Calculations with HSE06 in VASP 6.6.1 gave the minimum direct gaps shown here. The table contains 11 crystals of four elements. The crystal structures had been relaxed with r2SCAN before these calculations. No calculation was needed for the mean atomic mass. The formula determines it.

| crystal | minimum direct gap (eV) | mean atomic mass (u) |
|---|---|---|
| HgPbSeS (Pmm2) | 1.6 | 130 |
| Zr2HfSiO8 (C2/m) | 4.1 | 43 |
| Zn2HgSe2S (Imm2) | 1.4 | 87 |
| BaHfP2O8 (P-3m1) | 6.4 | 42 |
| Zn2BeSeS2 (P3m1) | 3.2 | 47 |
| TaNb2SbO10 (Pm) | 3.7 | 46 |
| ZnAu2SiS4 (Pmn2_1) | 2.6 | 77 |
| Al2GaIn2As5 (R3m) | 1.0 | 73 |
| Y3Sc2InN6 (P3m1) | 2.1 | 46 |
| MgCd2SeS2 (Imm2) | 2.6 | 65 |
| NbPbNO2 (P4/mmm) | 0.6 | 69 |

The minimum direct gap ranges from 0.6 eV for NbPbNO2 to 6.4 eV for BaHfP2O8. In most cases, the crystal with the larger minimum direct gap has the lower mean atomic mass. Some pairs break this pattern.

HgPbSeS and NbPbNO2 go against this tendency. HgPbSeS has the larger minimum direct gap of the two (1.6 eV against 0.6 eV). Yet its mean atomic mass is higher (130 u against 69 u). Split the table by whether the crystals contain oxygen. The 4 that do have a mean minimum direct gap of 3.7 eV. The others average 2.1 eV.